Crystals of space group I-4m2: band gap, bulk modulus and shear modulus

The table below lists the band gap, bulk modulus and shear modulus of 9 crystals of space group I-4m2. I calculated all values with LDA in GPAW 26.7.0.

```
crystal     band gap (eV)  bulk modulus (GPa)  shear modulus (GPa)
ZnHg2Te3            0.000                  50                   18
GaIn2SbAs2          0.000                  59                   28
BeCd2Se3            1.015                  65                   23
Zn2CdS3             1.568                  80                   29
AlGa2AsP2           1.342                  86                   48
Al2BAs2P            0.619                  97                   56
Sc2SeO2             0.677                 132                   30
LaLuV2O8            2.944                 141                   46
Lu2VPO8             3.231                 167                   66
```

I see a tendency for band gap and bulk modulus to go up together, with some exceptions. Among the exceptions I count Zn2CdS3 and Sc2SeO2. Here the crystal with the larger band gap, Zn2CdS3 (1.568 eV against 0.677 eV), has the lower bulk modulus (80 GPa against 132 GPa). I also find an exception in BeCd2Se3 and Al2BAs2P. With a larger band gap than Al2BAs2P (1.015 eV versus 0.619 eV), BeCd2Se3 still has a lower bulk modulus, 65 GPa versus 97 GPa.